Calculated band gap, lattice parameter a and density of crystals of space group P6/mmm that contain zinc

For 8 crystals of space group P6/mmm that contain zinc, the table shows the band gap, lattice parameter a and density. These were obtained from LDA calculations in VASP 6.6.1. The mean atomic mass in the table was not calculated. It is taken from the formula. With LDA, band gaps usually come out smaller than in measurement. Some of these crystals exist only on paper. Calculations like these do not show whether they can be made.

| crystal | band gap (eV) | a (Å) | mean atomic mass (u) | density (g/cm³) |
|---|---|---|---|---|
| K2Zn3TeN2 | 0.78 | 6.17 | 54 | 3.71 |
| Rb2Zn3TeN2 | 0.76 | 6.20 | 65 | 4.23 |
| Cs2Zn3N2O | 0.00 | 6.10 | 63 | 3.90 |
| Zn3Tl2TeN2 | 0.00 | 6.13 | 95 | 6.58 |
| Cs2Zn3SN2 | 0.58 | 6.15 | 65 | 3.99 |
| Cs2Zn3TeN2 | 0.67 | 6.25 | 77 | 4.62 |
| LaZn5 | 0.00 | 5.30 | 78 | 7.66 |
| Cs2Zn3SeN2 | 0.60 | 6.18 | 71 | 4.32 |

- Consider K2Zn3TeN2 0.78 eV, Rb2Zn3TeN2 0.76 eV, Cs2Zn3TeN2 0.67 eV. Only one element changes, going down its group. The band gap drops each time.
- The table shows a link between the two properties. A larger lattice parameter a mostly comes with a larger band gap.
- Cs2Zn3TeN2 and K2Zn3TeN2 go against this tendency. The lattice parameter a of Cs2Zn3TeN2 is larger, 6.25 Å against 6.17 Å. Yet its band gap is smaller, 0.67 eV against 0.78 eV.